### Films that contain tellurium: minimum direct gap and ionisation energy

For 6 films that contain tellurium, the table gives the minimum direct gap and ionisation energy as calculated with PBE+D3(BJ) in SIESTA 5.4.2. The geometries used here were relaxed with PBEsol beforehand.

```
crystal            crystal structure   film  minimum direct gap (eV)  ionisation energy (eV)
Sr2Li2TeC(100)                Pmn2_1  8.2 Å                    0.458                    1.63
LiAuTe4(010)                    P2/c  8.8 Å                    0.824                    4.16
CdHg4Te4Se(11-20)                R3m  9.1 Å                    1.075                    4.97
HgCdTe2(11-20)                  P3m1  9.2 Å                    1.523                    5.14
Mg3TeSeS(100)                   Imm2  8.5 Å                    2.342                    5.53
ZnTe(10-10)                 wurtzite  3.7 Å                    2.641                    5.23
```

On the whole, the ionisation energy is higher where the minimum direct gap is larger. ZnTe(10-10) goes against this: its minimum direct gap is larger than that of Mg3TeSeS(100) (2.641 eV against 2.342 eV), yet its ionisation energy is lower (5.23 eV against 5.53 eV). Of all entries, ZnTe(10-10) has the largest minimum direct gap (2.641 eV) and Sr2Li2TeC(100) the smallest minimum direct gap (0.458 eV).